# Results for crystals that contain selenium: Poisson's ratio, mean nearest-neighbour distance and maximum zone-centre phonon frequency without LO shift

For 9 crystals that contain selenium, the Poisson's ratio, mean nearest-neighbour distance and maximum zone-centre phonon frequency without LO shift were calculated with PET-OMAD-S, using UPET 0.3.1. The results are collected in the following table.

```json
[
  {"crystal": "ZrSnSe4", "structure": "I-4", "Poisson's ratio": 0.33, "mean nearest-neighbour distance (Å)": 2.5381, "max. phonon at Γ, no LO shift (cm⁻¹)": 267},
  {"crystal": "Pb2TeSe", "structure": "P4/mmm", "Poisson's ratio": 0.30, "mean nearest-neighbour distance (Å)": 3.1444, "max. phonon at Γ, no LO shift (cm⁻¹)": 83},
  {"crystal": "NaAsSe2", "structure": "R3m", "Poisson's ratio": 0.30, "mean nearest-neighbour distance (Å)": 2.7772, "max. phonon at Γ, no LO shift (cm⁻¹)": 227},
  {"crystal": "Zn2TeSe", "structure": "R3m", "Poisson's ratio": 0.30, "mean nearest-neighbour distance (Å)": 2.4889, "max. phonon at Γ, no LO shift (cm⁻¹)": 211},
  {"crystal": "Cd2Hg2SeS3", "structure": "P3m1", "Poisson's ratio": 0.38, "mean nearest-neighbour distance (Å)": 2.5465, "max. phonon at Γ, no LO shift (cm⁻¹)": 280},
  {"crystal": "CdAg2GeSe4", "structure": "I-42m", "Poisson's ratio": 0.38, "mean nearest-neighbour distance (Å)": 2.4790, "max. phonon at Γ, no LO shift (cm⁻¹)": 259},
  {"crystal": "GeSn4PbSe6", "structure": "C2/m", "Poisson's ratio": 0.29, "mean nearest-neighbour distance (Å)": 2.9027, "max. phonon at Γ, no LO shift (cm⁻¹)": 159},
  {"crystal": "RhSe2", "structure": "Pa-3", "Poisson's ratio": 0.33, "mean nearest-neighbour distance (Å)": 2.4835, "max. phonon at Γ, no LO shift (cm⁻¹)": 220},
  {"crystal": "Pb3TeSe2", "structure": "P-3m1", "Poisson's ratio": 0.27, "mean nearest-neighbour distance (Å)": 3.0840, "max. phonon at Γ, no LO shift (cm⁻¹)": 127}
]
```

Of all the crystals listed, Pb2TeSe had the largest mean nearest-neighbour distance and CdAg2GeSe4 the smallest. In most cases, a crystal with a larger mean nearest-neighbour distance than another had a lower Poisson's ratio.

One exception was Pb2TeSe: its mean nearest-neighbour distance was larger than that of GeSn4PbSe6 (3.1444 Å against 2.9027 Å), yet its Poisson's ratio, 0.30, was higher than the 0.29 of GeSn4PbSe6. Although Zn2TeSe and CdAg2GeSe4 hardly differed in mean nearest-neighbour distance (2.4889 Å against 2.4790 Å), they differed clearly in Poisson's ratio, which was 0.30 for Zn2TeSe and 0.38 for CdAg2GeSe4.